For 20 crystals that contain iron, the table gives the net spin moment per atom and density of states near the Fermi level as calculated with r2SCAN in GPAW 26.7.0. Before these calculations, the structures were relaxed with PBEsol. The mean atomic mass is not a result of the calculations but follows from the formula.

```
crystal               net moment per atom (μB)  mean atomic mass (u)  DOS within 0.2 eV of the Fermi level (states/eV per atom)
Fe3Pt (Cu3Au type)                       2.278                 90.65                                                       0.94
MnFe2Co3 (Pmmm)                          2.243                 57.24                                                       0.90
Fe3Co2Ni (P4/mmm)                        2.213                 57.35                                                       0.80
Fe6Si (R-3m)                             2.001                 51.88                                                       0.62
Fe2CoPt (I4/mmm)                         1.970                 91.43                                                       0.87
Fe2CoNi (Pmma)                           1.968                 57.33                                                       0.83
Fe5Co2PdPt2 (P4/mmm)                     1.966                 89.37                                                       0.57
MnFe2Pd3 (Pmmm)                          1.867                 80.98                                                       0.53
MnFe2Ni3 (Pmmm)                          1.804                 57.12                                                       0.60
GaFe3 (Cu3Au type)                       1.796                 59.31                                                       0.36
FeCo2Pt (P4/mmm)                         1.758                 92.20                                                       0.71
FePt (P4/mmm)                            1.742                125.46                                                       0.56
Fe3N2 (I4/mmm)                           1.514                 39.11                                                       0.66
Al2Fe4Co (R-3m)                          1.422                 48.04                                                       0.63
FeNi3 (Cu3Au type)                       1.319                 57.98                                                       0.56
CaZrFe4 (F-43m)                          1.138                 59.11                                                       0.84
LaFeO3 (R-3c)                            0.805                 48.55                                                       0.33
FeRuO3 (R3c)                             0.800                 40.98                                                       0.44
FeRuBi2O6 (R3)                           0.600                 67.09                                                       0.36
Ba2NbFeO6 (P4/mmm)                       0.471                 51.94                                                       0.13
```

On the whole, the net spin moment per atom rises with the density of states near the Fermi level, though not in every case. The tendency does not hold for CaZrFe4 and Fe5Co2PdPt2: the density of states near the Fermi level of CaZrFe4 is higher (0.84 states/eV per atom against 0.57 states/eV per atom), but its net spin moment per atom, 1.138 μB, is smaller than that of Fe5Co2PdPt2, 1.966 μB. For the 4 crystals that contain oxygen, the net spin moment per atom averages 0.669 μB. The remaining crystals average 1.812 μB. The net spin moment per atom of Fe3Pt, 2.278 μB, is the largest in the table, and that of Ba2NbFeO6, 0.471 μB, is the smallest.